Calculated surface energy and work function, films with (101) faces

The table lists surface energy and work function for 10 films with (101) faces. We compute all values with PBEsol in the unnamed code.

\begin{tabular}{lrrrr}
\hline
crystal & crystal structure & film & surface energy (J/m²) & work function (eV) \\
\hline
Fe2B(101) & I4/mcm & 4.8 Å & 3.152 & 4.454 \\
Ti2N(101) & I4\_1/amd & 11.2 Å & 2.673 & 2.861 \\
Hf3Si2(101) & P4/mbm & 6.4 Å & 2.571 & 3.758 \\
Ti2Pd(101) & I4/mmm & 14.7 Å & 2.237 & 3.353 \\
Nb4Sn3(101) & I4/mmm & 10.6 Å & 1.956 & 3.757 \\
Sc2Sb(101) & P4/nmm & 14.7 Å & 1.588 & 2.819 \\
EuFe2As2(101) & I4/mmm & 3.7 Å & 1.398 & 4.495 \\
KFe2As2(101) & I4/mmm & 7.1 Å & 1.052 & 3.983 \\
Ba2LuCu3O6(101) & P4/mmm & 10.9 Å & 0.946 & 3.485 \\
RbIn2Au4(101) & I4/mcm & 9.1 Å & 0.660 & 3.401 \\
\hline
\end{tabular}

In this table the work function and the surface energy show no clear relation.